Below you will find 12 point defects in crystals that contain titanium, each with its density of states near the Fermi level and substitution energy. These numbers were calculated, not measured: the method is PBE, and the program is VASP.

| crystal | crystal structure | defect | DOS within 0.4 eV of the Fermi level (states/eV per atom) | substitution energy (eV) |
|---|---|---|---|---|
| ZrTi2PdSi4 | Pm | Au-doped, cell of 32 atoms | 0.62 | 1.36 |
| HfTiSi4 | Amm2 | Ta-doped, cell of 54 atoms | 0.30 | 0.82 |
| TiCoNiSi3 | R3m | Mo-doped, −1% biaxial strain in the (0001) plane, cell of 24 atoms | 0.27 | 0.59 |
| ZrTiN2 | R-3m | O-doped, cell of 32 atoms | 0.38 | -1.64 |
| TiTaAlC | P-3m1 | Zn-doped, cell of 32 atoms | 0.35 | 0.67 |
| Ti | hcp | Zr-doped, cell of 36 atoms | 1.26 | 0.21 |
| HfTiSbP | P6_3mc | As-doped, cell of 32 atoms | 0.38 | 0.76 |
| TiTaAl4 | Amm2 | Nb-doped, cell of 36 atoms | 0.44 | -0.35 |
| TiTa2C3 | C2/m | N-doped, −0.75% biaxial strain in the (11-20) plane, cell of 24 atoms | 0.32 | -0.71 |
| Ti2CoNiSi8 | Cmmm | Mn-doped, cell of 24 atoms | 0.38 | 1.17 |
| ZrTiSi2 | Pmn2_1 | Bi-doped, cell of 32 atoms | 0.41 | 2.95 |
| TiNb3Al2C2 | P3m1 | N-doped, cell of 32 atoms | 0.38 | -1.27 |

Of all the crystals in the table, Zr-doped Ti has the highest density of states near the Fermi level, 1.26 states/eV per atom, and Mo-doped TiCoNiSi3 has the lowest, 0.27 states/eV per atom. The substitution energy does not follow the density of states near the Fermi level in any clear way for these crystals. For these defect energies, the defects are neutral and the atoms are exchanged with the pure elements.